**Overview of maximum atomic spin moment and density of states near the Fermi level for point defects in crystals that contain oxygen**

Here we collect 10 point defects in crystals that contain oxygen and their maximum atomic spin moment and density of states near the Fermi level. Every value was calculated with LDA, using VASP 6.6.1. The structures used here come from an earlier relaxation with r2SCAN.

\begin{tabular}{lrrrr}
\hline
crystal & crystal structure & defect & max. spin moment of an atom (μB) & DOS within 0.4 eV of the Fermi level (states/eV per atom) \\
\hline
BaRu2O6 & P-31m & Co-doped, cell of 27 atoms & 0.0 & 0.65 \\
Sr2AlMoO6 & Fm-3m & Sr vacancy, cell of 39 atoms & 0.1 & 0.33 \\
VO2 & P4\_2/mnm & Ti-doped, cell of 24 atoms & 1.1 & 0.60 \\
CoPdO2 & R-3m & Co-on-Pd antisite, cell of 28 atoms & 1.1 & 0.57 \\
CaRuPb2O6 & R-3 & Ca-on-Pb antisite, cell of 30 atoms & 1.2 & 0.46 \\
Mg2VO4 & spinel & 6.25\% Cl & 1.6 & 0.38 \\
ScMnAsO & P4/nmm & Sc interstitial, cell of 33 atoms & 1.9 & 0.55 \\
Sr2FeCuSO3 & P4/nmm & 25\% Y & 3.2 & 0.39 \\
Ba2IrO4 & I4/mmm & Fe-doped, cell of 35 atoms & 3.6 & 0.48 \\
FeBO3 & R-3c & 25\% Si & 3.9 & 0.63 \\
\hline
\end{tabular}

There is no clear pattern linking the maximum atomic spin moment to the density of states near the Fermi level in this table. The highest density of states near the Fermi level in the table belongs to Co-doped BaRu2O6 (0.65 states/eV per atom), the lowest density of states near the Fermi level to the Sr vacancy in Sr2AlMoO6 (0.33 states/eV per atom).